### Table of formation energy and density for crystals that contain arsenic

Calculated formation energy and density are given here for 12 crystals that contain arsenic. The method is HSE06, and the program is VASP 6.6.1. The mean atomic mass is taken from the formula, not from the calculations.

```
crystal      structure  formation energy (eV/atom)  mean atomic mass (u)  density (g/cm³)
Ga3As2P          I-4m2                     -0.4777                  65.0              4.9
ZnGa4As4S          R3m                     -0.5474                  67.6              5.0
MgAs3P              Pc                     -0.3057                  56.0              4.2
NaBeAs        P6_3/mmc                     -0.4972                  35.6              3.2
Be2SiGeAs4         I-4                     -0.2913                  52.3              4.5
Al4GaAsP4           Cm                     -0.6652                  37.6              3.0
LiAsSe2            R3m                     -0.5007                  60.0              4.8
Ca2MgAsN        P4/mmm                     -1.0505                  38.7              3.3
GaInCdSiAs4        I-4                     -0.3118                  78.1              5.3
Al4GaAs3P2       I-4m2                     -0.6248                  46.4              3.5
Mg2Ge2Sb3As         C2                     -0.1798                  79.3              4.5
Al2BAs3           Imm2                     -0.3268                  48.3              4.1
```

Of the crystals in the table, GaInCdSiAs4 has the highest density, at 5.3 g/cm³. The lowest density belongs to Al4GaAsP4, at 3.0 g/cm³. The density and the mean atomic mass tend to rise together in this table. The tendency fails for Ga3As2P and Mg2Ge2Sb3As. The density is 4.9 g/cm³ for Ga3As2P and 4.5 g/cm³ for Mg2Ge2Sb3As. The mean atomic mass is 65.0 u for Ga3As2P and 79.3 u for Mg2Ge2Sb3As, so that of Ga3As2P is lower. Mg2Ge2Sb3As has heavier atoms than Ga3As2P. Its density is nevertheless lower. The extra room per atom accounts for this, with 29.484 Å³ for Mg2Ge2Sb3As and 22.015 Å³ for Ga3As2P. Mass per atom divided by volume per atom gives the density.